# A table of volume per atom and density for crystals with the zinc-blende structure that contain germanium

Using GPAW 26.7.0 with rSCAN, the volume per atom and density were calculated for 8 crystals with the zinc-blende structure that contain germanium, and the table below gives the values. Derived from the formula alone, the mean atomic mass is not a calculated result.

| crystal | volume per atom (Å³) | mean atomic mass (u) | density (g/cm³) |
|---|---|---|---|
| SiGe | 21.41 | 50.36 | 3.9 |
| TiGe | 24.58 | 60.25 | 4.1 |
| GaGe | 23.47 | 71.18 | 5.0 |
| InGe | 28.87 | 93.72 | 5.4 |
| GeSn | 28.67 | 95.67 | 5.5 |
| GeC | 11.93 | 42.32 | 5.9 |
| GePb | 31.87 | 139.91 | 7.3 |
| PtGe | 21.55 | 133.86 | 10.3 |

A tendency can be seen for the mean atomic mass to be higher in crystals whose volume per atom is larger. Compared with PtGe, TiGe has the larger volume per atom (24.58 Å³ against 21.55 Å³). Even so, its mean atomic mass is lower: 60.25 u against 133.86 u. Close in volume per atom (21.41 Å³ and 21.55 Å³), the crystals SiGe and PtGe are far apart in mean atomic mass, at 50.36 u and 133.86 u.